For 6 crystals of space group Imm2 we collect here the band gaps, obtained from calculations with PBE0@PBE in GPAW. Before these calculations, all structures were relaxed with PBE+D3(BJ). Only the mean atomic mass is not a calculated quantity here. It is determined by the chemical formula.

| crystal | mean atomic mass (u) | band gap (eV) |
|---|---|---|
| AlB3As4 | 44.9 | 1.127 |
| AlB3P4 | 22.9 | 1.294 |
| InB3P2N2 | 29.7 | 1.774 |
| AlB3P2N2 | 18.7 | 2.616 |
| GaB3P2N2 | 24.0 | 2.857 |
| AlB3N4 | 14.4 | 4.623 |

The mean atomic mass and the band gap broadly run against each other: where the mean atomic mass is higher, the band gap is usually smaller. A counterexample is provided by InB3P2N2 and AlB3P4. With a mean atomic mass of 29.7 u, InB3P2N2 lies above AlB3P4 at 22.9 u, but its band gap, at 1.774 eV, is larger than the 1.294 eV found for AlB3P4. Of the crystals in the table, AlB3N4 has the largest band gap, at 4.623 eV, and AlB3As4 the smallest, at 1.127 eV. No simple group trend appears in AlB3P2N2 2.616 eV, GaB3P2N2 2.857 eV, InB3P2N2 1.774 eV: as one element moves down its group, the band gap does not change monotonically.